Substitution energy and change in volume per atom computed for fluorine-doped crystals that contain oxygen

I calculated the substitution energy and change in volume per atom of 13 fluorine-doped crystals that contain oxygen with PBEsol, using the unnamed code, and the values are collected in the table below.

\begin{tabular}{lrrrr}
\hline
crystal & crystal structure & defect & substitution energy (eV) & change in volume (\%) \\
\hline
Si3GeO8 & Cmmm & F-doped, cell of 48 atoms & 2.89 & 1.825 \\
SiGeO4 & Cmmm & F-doped, cell of 24 atoms & 2.27 & 3.865 \\
HfO2 & Pbca & F-doped, cell of 48 atoms & 2.07 & 0.524 \\
Al3GaO6 & Cm & F-doped, cell of 30 atoms & 2.01 & 2.672 \\
Mg3ZnO4 & R-3m & F-doped, cell of 32 atoms & 1.35 & 2.561 \\
V2O3 & R-3c & F-doped, cell of 40 atoms & 0.86 & 0.828 \\
La5YO9 & Cm & F-doped, cell of 30 atoms & 0.71 & 1.214 \\
IrO2 & P4\_2/mnm & F-doped, cell of 24 atoms & 0.59 & 1.102 \\
SrCaIr3O8 & R3m & F-doped, cell of 26 atoms & -0.38 & 0.749 \\
SrTiO3 & I4/mcm & F-doped, cell of 40 atoms & -0.53 & 0.643 \\
SrRuO3 & Imma & F-doped, cell of 30 atoms & -0.59 & 0.870 \\
BaRuO3 & R-3m & F-doped, cell of 30 atoms & -0.68 & 0.242 \\
CsO2 & I4/mmm & F-doped, −2\% biaxial strain in the (001) plane, cell of 24 atoms & -0.71 & 0.286 \\
\hline
\end{tabular}

The change in volume per atom ranges from 0.242 % for F-doped BaRuO3 up to 3.865 % for F-doped SiGeO4. There is a loose tendency for crystals with a higher substitution energy to have a larger change in volume per atom too. F-doped HfO2 and F-doped IrO2 don't fit the trend. Although F-doped HfO2 has the higher substitution energy (2.07 eV versus 0.59 eV), its change in volume per atom is smaller: 0.524 % against 1.102 %. These are neutral defects, with energies referred to the pure elements for the atoms added or removed.